**Calculated work function and density of states near the Fermi level of films that contain barium**

The table below lists the work function and density of states near the Fermi level of 8 films that contain barium, calculated with PBEsol in Quantum ESPRESSO.

| crystal | crystal structure | film | work function (eV) | DOS within 0.2 eV of the Fermi level (states/eV per atom) |
|---|---|---|---|---|
| CsRb3Ba2(010) | – | 13 Å, Ba at the surface | 2.378 | 1.6 |
| BaSr2Ca(010) | – | 13 Å, Ca at the surface | 2.577 | 1.2 |
| BaSi2(11-20) | P6/mmm | 16.4 Å | 3.136 | 0.4 |
| BaFe2As2(101) | I4/mmm | 7.5 Å | 3.197 | 0.8 |
| BaPb3(0001) | – | 14 Å, Pb at the surface | 3.207 | 0.5 |
| Ba3Ca2Si10(11-20) | – | 10 Å, Ca at the surface | 3.965 | 0.4 |
| BaGe5(110) | Imma | 8.4 Å | 4.032 | 0.3 |
| Ba3Sc2Si10(11-20) | – | 10 Å, Sc at the surface | 4.677 | 0.5 |

On the whole, a larger work function is accompanied by a lower density of states near the Fermi level. An exception is BaPb3(0001). Its work function (3.207 eV) is larger than that of BaSi2(11-20) (3.136 eV), yet its density of states near the Fermi level, 0.5 states/eV per atom, is higher than the 0.4 states/eV per atom of BaSi2(11-20). Another departure is seen for Ba3Sc2Si10(11-20) relative to Ba3Ca2Si10(11-20), where a larger work function of 4.677 eV, against 3.965 eV, is accompanied by a density of states near the Fermi level that is higher (0.5 states/eV per atom as opposed to 0.4 states/eV per atom for Ba3Ca2Si10(11-20)).